# Point defects in crystals that contain germanium: maximum shift of a host atom and outward shift of the neighbours

This table collects calculated values for 10 point defects in crystals that contain germanium. The properties shown are maximum shift of a host atom and outward shift of the neighbours, and every value comes from GFN1-xTB calculations in tblite.

| crystal | crystal structure | defect | max. shift of a host atom (Å) | mean outward shift of neighbours (Å) |
|---|---|---|---|---|
| Si7Ge8Sn | Cm | Si vacancy (site 5 of 7), cell of 31 atoms | 0.174 | −0.124 |
| Si2GeSn | Pmm2 | Si-on-Ge antisite, cell of 32 atoms | 0.155 | −0.057 |
| SiGe11 | P3m1 | Si-on-Ge antisite (site 8 of 11), cell of 48 atoms | 0.030 | −0.026 |
| SiGe | I-4m2 | Si vacancy (next to 4 Si), −0.8% biaxial strain in the (001) plane, cell of 29 atoms | 0.510 | −0.485 |
| Ge3Sn | P3m1 | Ge-on-Sn antisite (site 1 of 2), cell of 32 atoms | 0.630 | −0.327 |
| Ge5Sn | P3m1 | Sn-on-Ge antisite (site 2 of 5), cell of 24 atoms | 0.173 | 0.131 |
| Si6GeSn | R3m | Ge vacancy, cell of 31 atoms | 1.359 | −0.459 |
| GeSn | wurtzite | Sn-on-Ge antisite, cell of 36 atoms | 0.170 | 0.152 |
| Si4GeSnC4 | R3m | C vacancy (site 2 of 4), cell of 29 atoms | 0.637 | −0.134 |
| Si3Ge4Sn | P-43m | Ge vacancy, cell of 31 atoms | 1.458 | −0.473 |

The crystal with the largest maximum shift of a host atom is the Ge vacancy in Si3Ge4Sn (1.458 Å), and the one with the smallest maximum shift of a host atom is the Si-on-Ge antisite in SiGe11 (0.030 Å). There is a tendency in the table: where the maximum shift of a host atom is larger, the outward shift of the neighbours is usually smaller. It is a tendency, not a strict law, so some crystals may not follow it. We can see an exception when we compare the Sn-on-Ge antisite in Ge5Sn with the Si-on-Ge antisite in Si2GeSn. The Sn-on-Ge antisite in Ge5Sn has the larger maximum shift of a host atom (0.173 Å against 0.155 Å), and yet its outward shift of the neighbours of 0.131 Å is larger than the −0.057 Å of the Si-on-Ge antisite in Si2GeSn. Looking only at the maximum shift of a host atom, we could hardly tell the Si vacancy in Si7Ge8Sn (0.174 Å) from the Sn-on-Ge antisite in Ge5Sn (0.173 Å). Their outward shift of the neighbours, however, is clearly different, with −0.124 Å for the Si vacancy in Si7Ge8Sn and 0.131 Å for the Sn-on-Ge antisite in Ge5Sn.